**Crystals that contain manganese, with calculated longitudinal speed of sound and orbital moment of the most magnetic element**

The following 16 crystals that contain manganese were calculated with PBEsol in the unnamed code, and the table reports their longitudinal speed of sound and orbital moment of the most magnetic element.

| crystal | structure | longitudinal speed of sound (km/s) | orbital moment of the most magnetic element (μB) |
|---|---|---|---|
| Mn3Ge2Sn | P6/mmm | 5.822 | 0.030 |
| Mn3Ge2Pb | P6/mmm | 5.203 | 0.024 |
| MnCoRhGe | F-43m | 5.823 | 0.024 |
| Mn4N | Pm-3m | 7.667 | 0.023 |
| MnAlNiAu | Pmmm | 4.833 | 0.022 |
| Mn4Co3Pt | P4/mmm | 5.845 | 0.020 |
| MnGaNiRh | Pmmm | 5.609 | 0.018 |
| MnInNiRh | Pmmm | 5.171 | 0.018 |
| MnAlNiRh | Pmmm | 6.015 | 0.017 |
| Mn3CdGe2 | P6/mmm | 5.073 | 0.014 |
| Mn4Co3Ni | P4/mmm | 6.404 | 0.013 |
| MnPtGe | P6_3/mmc | 4.051 | 0.009 |
| SrMnSO6 | P312 | 7.018 | -0.020 |
| SrMnSeO6 | P312 | 6.357 | -0.021 |
| BaSrMn2F12 | R-3m | 4.470 | -0.023 |
| SrMnWO6 | P312 | 5.352 | -0.024 |

The longitudinal speed of sound is highest for Mn4N and lowest for MnPtGe, with values of 7.667 km/s and 4.051 km/s respectively. In this set of crystals, the orbital moment of the most magnetic element shows no clear dependence on the longitudinal speed of sound.

Replacing one element by the next one down its group lowers the longitudinal speed of sound at each step: MnAlNiRh 6.015 km/s, MnGaNiRh 5.609 km/s, MnInNiRh 5.171 km/s. With longitudinal speeds of sound of 6.404 km/s and 6.357 km/s, Mn4Co3Ni and SrMnSeO6 are nearly alike in this respect, but their orbital moments of the most magnetic element, 0.013 μB and -0.021 μB, are clearly apart.

Calculations of this kind do not show whether all of these crystals can be made, and some of them exist only on paper.